Calculations with HSEsol in VASP give the band gaps of the 11 crystals that contain sodium listed below. All calculations start from structures that had been relaxed with PBEsol. The mean atomic mass in the table follows from the formula alone and needs no calculation.

| crystal | structure | band gap (eV) | mean atomic mass (u) |
|---|---|---|---|
| Na2CrO4 | Cmcm | 4.08 | 23 |
| NaAu2Sb | Heusler | 0.00 | 135 |
| Na3P | P6_3/mmc | 1.07 | 25 |
| NaLiMn3O6 | C2 | 2.12 | 26 |
| NaInSe2 | R-3m | 1.80 | 74 |
| Na3LiAl4O8 | C2 | 5.49 | 19 |
| NaScO2 | R-3m | 5.77 | 25 |
| NaYbS2 | R-3m | 3.14 | 65 |
| Na3As | P6_3/mmc | 0.71 | 36 |
| NaTiAs | P4/nmm | 0.00 | 49 |
| NaAgH2F4 | C2/m | 4.44 | 26 |

In general, the band gap is smaller where the mean atomic mass is higher, though not in every case. The tendency does not hold for NaYbS2 and Na3P. The mean atomic mass of NaYbS2 is higher (65 u against 25 u), but its band gap is larger (3.14 eV against 1.07 eV).